This table holds calculated elastic constant C11 and elastic constant C44 for 6 crystals that contain nitrogen. The method was PET-MAD-S 1.6, and the program UPET 0.3.1. The mean atomic mass in the table is not a result of the calculations. It follows directly from the chemical formula.

```
crystal,C11 (GPa),C44 (GPa),mean atomic mass (u)
Si4GeSnN8 (R3m),564.07,194.24,29.7
Ti3V2CN4 (R3m),456.09,189.28,31.4
Y2Al5N7 (R-3m),419.73,142.25,29.3
ZrHfMo2N4 (P-6m2),427.99,140.50,64.7
YN (rock salt),308.99,120.84,51.5
YGa3N4 (P-43m),214.51,87.13,44.3
```

- In general, the elastic constant C44 is higher where the elastic constant C11 is higher.
- ZrHfMo2N4 and Y2Al5N7 do not follow the tendency. The elastic constant C11 is 427.99 GPa for ZrHfMo2N4 and 419.73 GPa for Y2Al5N7, so higher for ZrHfMo2N4, while the elastic constant C44 of ZrHfMo2N4 (140.50 GPa) is lower than that of Y2Al5N7 (142.25 GPa).
- The 3 crystals that contain yttrium have a mean elastic constant C11 of 314.41 GPa. The others have a mean of 482.72 GPa.
- Among these crystals the elastic constant C11 is highest for Si4GeSnN8 (564.07 GPa) and lowest for YGa3N4 (214.51 GPa).

Whether each of these crystals can actually be prepared is not established by such calculations. Some are known only as computed structures.